Computed Debye temperature, Poisson's ratio and elastic constant C44 in elemental crystals

Each of the 7 elemental crystals below was calculated with PBE+D3(BJ) in VASP 6.6.1, and the table gives the resulting Debye temperature, Poisson's ratio and elastic constant C44.

```
crystal       elastic Debye temperature (K)  Poisson's ratio  C44 (GPa)
C (diamond)                         2229.24           0.0735      573.7
Ge (diamond)                         341.75           0.2090       55.9
Te (P3_221)                          197.61           0.2310       47.7
Te (P3_121)                          197.93           0.2316       47.5
Sb (R-3m)                            224.24           0.2250       45.3
Se (P3_121)                          213.77           0.2200       37.4
S (P3_121)                           234.52           0.2586       11.7
```

The Poisson's ratio is highest for S (0.2586) and lowest for C (0.0735). In most cases a crystal whose elastic constant C44 is higher than another's has a Poisson's ratio that is lower. One case against the tendency: Te (P3_221) has an elastic constant C44 of 47.7 GPa and Se one of 37.4 GPa, but the Poisson's ratio of Te (P3_221) (0.2310) is higher than that of Se (0.2200).